The following table covers 18 films with (110) faces. It shows their calculated density of states near the Fermi level and work function, obtained with vdW-DF in SIESTA. The crystal structures were relaxed beforehand with PBEsol, a different method from the one used for these values.

| crystal | crystal structure | film | DOS within 0.2 eV of the Fermi level (states/eV per atom) | work function (eV) |
|---|---|---|---|---|
| SrZn2N2(110) | P2/m | 5.1 Å | 0.06 | 2.174 |
| AlGaNi2(110) | – | 8 Å, Ga at the surface | 0.53 | 4.574 |
| Fe3Co2Ni(110) | P4/mmm | 8.0 Å | 0.70 | 4.585 |
| Ni4W(110) | I4/m | 12.0 Å | 0.96 | 4.012 |
| LuAlNiRe(110) | F-43m | 6.7 Å | 0.96 | 3.458 |
| FeNi(110) | P4/mmm | 10.5 Å | 0.88 | 4.424 |
| La2Ni3(110) | Cmce | 8.8 Å | 1.00 | 2.338 |
| Al2Ni3Pt(110) | – | 12 Å, Pt at the surface | 0.59 | 4.916 |
| Al2FeNi3(110) | – | 12 Å, Fe at the surface | 0.65 | 4.425 |
| AlNi2Si(110) | – | 8 Å, Si at the surface | 0.45 | 4.809 |
| Al2Ni3Sn(110) | – | 12 Å, Sn at the surface | 0.49 | 4.015 |
| AlNi(110) | – | 8 Å, Al at the surface | 0.52 | 4.525 |
| TiN(110) | rock salt | 4.5 Å | 0.54 | 3.074 |
| AlFeNi2(110) | – | 8 Å, Fe at the surface | 0.89 | 4.308 |
| RuOsB4(110) | Pmm2 | 9.7 Å | 0.32 | 5.329 |
| CoSi(110) | CsCl type | 9.7 Å | 0.65 | 4.739 |
| CoNiB(110) | Fmmm | 7.1 Å | 0.98 | 4.616 |
| Fe2PdPt(110) | Pmmm | 8.7 Å | 0.88 | 4.810 |

The work function and the density of states near the Fermi level show no clear relation in this table. Of all the crystals here, RuOsB4(110) has the largest work function, with 5.329 eV. The smallest work function is found for SrZn2N2(110), with 2.174 eV.